# The elastic constant C11, elastic constant C44 and longitudinal speed of sound of crystals of three elements

Each of the 14 crystals of three elements in this table comes with its elastic constant C11, elastic constant C44 and longitudinal speed of sound, as calculated with PET-MAD-S 1.6+D3(BJ) in UPET.

```
crystal    structure  C11 (GPa)  C44 (GPa)  longitudinal speed of sound (km/s)
YAgS2           P3m1      111.3       6.54                               4.336
Ag4I3Cl        Pm-3m       66.1       9.01                               2.952
CsK2P        Heusler       28.9      10.41                               3.203
Hg2TeSe          R3m       63.4      10.46                               2.740
AgInTe2        I-42d       49.9      15.16                               3.081
Ca2AgSb      Heusler       75.4      23.74                               3.887
Zn5Te3Se2        R3m       94.3      24.22                               3.997
Al4SbAs3         R3m      118.0      32.51                               5.372
In5SbAs4       I-4m2       90.8      32.52                               3.890
AlGa4Sb5         I-4       83.2      37.10                               4.091
AlInS3           R32      158.0      37.30                               6.061
Zn3Te2S        I-4m2      101.8      37.89                               4.186
CdSiAs2        I-42d      102.3      46.53                               4.690
SrV2O6         Fm-3m      425.9     117.91                               9.196
```

There is a clear tendency here for a higher elastic constant C11 to come with a higher longitudinal speed of sound. Ag4I3Cl and CsK2P go against this trend. Ag4I3Cl has the higher elastic constant C11 (66.1 GPa against 28.9 GPa), yet its longitudinal speed of sound is lower, at 2.952 km/s against 3.203 km/s. SrV2O6 has the highest longitudinal speed of sound in the table, at 9.196 km/s, and Hg2TeSe the lowest, at 2.740 km/s.